Point defects in crystals that contain copper: substitution energy, change in volume per atom and distance to the site's neighbours

This table contains calculated values of substitution energy, change in volume per atom and distance to the site's neighbours for 10 point defects in crystals that contain copper. The calculations used PET-OMat-S and were carried out in UPET.

| crystal | crystal structure | defect | substitution energy (eV) | change in volume (%) | mean distance to neighbours (Å) |
|---|---|---|---|---|---|
| CuBr | zinc blende | Ni-doped, cell of 32 atoms | 0.88 | -0.4 | 2.4334 |
| CdCu2GeS4 | Pmn2_1 | Cl-doped, cell of 32 atoms | 0.29 | 1.9 | 2.6019 |
| CrCuSnS4 | Imma | Ga-doped, cell of 28 atoms | -0.13 | -1.9 | 2.4761 |
| Mg2GaCuSe4 | I-42m | Cl-doped, cell of 40 atoms | -0.15 | 0.9 | 2.7991 |
| KCuH3 | I4/mcm | Y-doped, cell of 40 atoms | -2.18 | -4.2 | 2.4295 |
| CuSn | NiAs type | Co-doped, cell of 32 atoms | -0.13 | -1.1 | 2.6200 |
| CuRh2Si | Heusler | Ni-doped, cell of 32 atoms | 0.27 | -0.1 | 2.5333 |
| Al5Cu2 | P-1 | Sn-doped, cell of 35 atoms | 1.16 | 2.1 | 2.8550 |
| MgCu3Se2S2 | P3m1 | Ga-doped, cell of 32 atoms | 0.44 | -0.7 | 2.3152 |
| Al3CuPt | P-3m1 | Zn-doped, cell of 30 atoms | 0.47 | 0.1 | 2.7805 |

On the whole, distance to the site's neighbours follows change in volume per atom. Entries with a larger change in volume per atom mostly show a larger distance to the site's neighbours. Compare Ni-doped CuBr (change in volume per atom -0.4 %, distance to the site's neighbours 2.4334 Å) with Co-doped CuSn (change in volume per atom -1.1 %, distance to the site's neighbours 2.6200 Å). Here the crystal with the larger change in volume per atom has the smaller distance to the site's neighbours.